**Calculated values for crystals that contain tin: effective electron mass and band gap**

Each of the 12 crystals that contain tin in the table has been treated with AM05 in SIESTA, and the effective electron mass and band gap given there are the results of these calculations. Geometries were taken from an earlier relaxation with PBE.

| crystal | structure | electron mass (mₑ) | band gap (eV) |
|---|---|---|---|
| SiSn3O8 | Pmmm | 0.176 | 0.55 |
| MgCdSn2O6 | R3 | 0.208 | 1.48 |
| Ge2Sn2Te3Se | Cm | 0.220 | 0.47 |
| NiSnO3 | R-3 | 0.239 | 0.36 |
| HfGe2SnO8 | I-4 | 0.253 | 1.94 |
| HfZn2SnO6 | R3 | 0.279 | 2.51 |
| Ba2TiSnO6 | P4/mmm | 0.279 | 1.52 |
| SnPb2O4 | P4_2/mbc | 0.315 | 1.94 |
| Si2SnO6 | C222 | 0.629 | 3.17 |
| CaSnB2O6 | R-3 | 0.746 | 3.63 |
| LaScTiSnO6 | F-43m | 0.900 | 2.33 |
| LaTiAlSnO6 | F-43m | 1.390 | 2.01 |

Within this set, LaTiAlSnO6 shows the largest effective electron mass and SiSn3O8 the smallest. Crystals with a larger band gap tend to have a larger effective electron mass as well. The tendency is not without exceptions. Thus Si2SnO6 has a larger band gap than LaTiAlSnO6 (3.17 eV against 2.01 eV), yet its effective electron mass is smaller: 0.629 mₑ compared with 1.390 mₑ. Averaged over the 3 crystals that contain titanium, the effective electron mass is 0.856 mₑ, whereas the others average 0.341 mₑ. As a rule, AM05 gives band gaps that are smaller than those found by measurement.